The table below lists 9 crystals that contain oxygen with their elastic constant C11 and maximum zone-centre phonon frequency without LO shift. All values were calculated with MACE-MPA-0 in MACE.

| crystal | structure | C11 (GPa) | max. phonon at Γ, no LO shift (cm⁻¹) |
|---|---|---|---|
| YTiO3 | R-3c | 226.56 | 549 |
| LuAuO2 | P6_3/mmc | 199.57 | 663 |
| K2HfRuO6 | Fm-3m | 310.33 | 791 |
| Li6MgO4 | P6_3mc | 117.27 | 678 |
| CaPt6PbO8 | Pm-3 | 254.08 | 497 |
| Li5SbO | F-43m | 55.30 | 775 |
| Zn4AlGaO7 | P6_3/mmc | 215.03 | 612 |
| La2Ti2SeO5 | P4/mmm | 266.15 | 602 |
| LiLaSn2O6 | P4/mmm | 283.24 | 744 |

Knowing the maximum zone-centre phonon frequency without LO shift of a crystal here does not tell you much about its elastic constant C11. Whether all of these crystals can be made is not something these calculations answer. A few of them are known only on paper.